**Results for crystals that contain oxygen: formation energy and band gap**

Quantum ESPRESSO was used with PBE to calculate the formation energy and band gap of 10 crystals that contain oxygen. The table gives the results.

```
crystal               formation energy (eV/atom)  band gap (eV)
Ba2TeO (R-3m)                            -1.9379            1.1
BaTiAl2O6 (R-3)                          -2.9843            3.3
Ru3WO8 (Cmmm)                            -1.2939            0.0
MgCd2CuO4 (Amm2)                         -1.1960            0.0
BaSrHf2O6 (P4_2/mcm)                     -3.3196            3.9
CaSeO3 (Pnma)                            -1.8802            4.2
Fe2RuBiO6 (R3)                           -1.0531            0.0
LiNbWO6 (R3)                             -2.3648            2.9
YGaH2O4 (Pm)                             -1.9935            3.2
Y2HfTiO7 (Cm)                            -3.4384            4.3
```

The formation energy is highest for Fe2RuBiO6 and lowest for Y2HfTiO7. The values are -1.0531 eV/atom and -3.4384 eV/atom. Crystals with a larger band gap mostly have a lower formation energy.

CaSeO3 is an exception. Its band gap is larger than that of LiNbWO6, 4.2 eV against 2.9 eV. Yet its formation energy is higher, -1.8802 eV/atom against -2.3648 eV/atom. Of the crystals listed, 3 contain barium. Their formation energy averages -2.7473 eV/atom, against -1.8886 eV/atom for the others.

PBE usually gives band gaps below the measured values.